**Computed quasiparticle mass enhancement and maximum instantaneous d-shell moment for crystals that contain rhodium**

This entry gives the calculated quasiparticle mass enhancement and maximum instantaneous d-shell moment for 15 crystals that contain rhodium, obtained with PBEsol+DMFT in w2dynamics. The calculations use crystal structures relaxed beforehand with another method, r2SCAN. The calculations assume a paramagnet at 600 K.

| crystal | mass enhancement | max. instantaneous moment of a d shell (μB) |
|---|---|---|
| Li4AlGaRh2 (P-4m2) | 1.05 | 1.07 |
| Li2GaRh (F-43m) | 1.05 | 1.09 |
| In2Rh (P4/mmm) | 1.06 | 1.14 |
| PtRhSi (half-Heusler) | 1.06 | 1.16 |
| BaRh2As2 (I4/mmm) | 1.08 | 1.21 |
| Rh2W (Cmcm) | 1.09 | 1.27 |
| RhIr (R-3m) | 1.10 | 1.29 |
| Pt3Rh (P4/mmm) | 1.11 | 1.29 |
| Pt3Rh (Cu3Au type) | 1.11 | 1.30 |
| AuRh3 (Cmmm) | 1.28 | 1.32 |
| Co6NiRh (Pmm2) | 2.16 | 1.65 |
| NbRh3 (Cu3Au type) | 1.15 | 1.70 |
| Rh2WMo (P4/mmm) | 1.09 | 1.78 |
| VRh12Sb3 (Im-3m) | 1.16 | 1.82 |
| V6CoRh (Pm-3) | 1.31 | 1.88 |

The table places V6CoRh at the top in maximum instantaneous d-shell moment with 1.88 μB and Li4AlGaRh2 at the bottom with 1.07 μB. The quasiparticle mass enhancement and the maximum instantaneous d-shell moment mostly rise together: a larger quasiparticle mass enhancement usually comes with a larger maximum instantaneous d-shell moment. One exception involves Pt3Rh (P4/mmm) and Rh2WMo. The quasiparticle mass enhancement of Pt3Rh (P4/mmm) (1.11) exceeds that of Rh2WMo (1.09), while its maximum instantaneous d-shell moment (1.29 μB) is smaller than that of Rh2WMo (1.78 μB).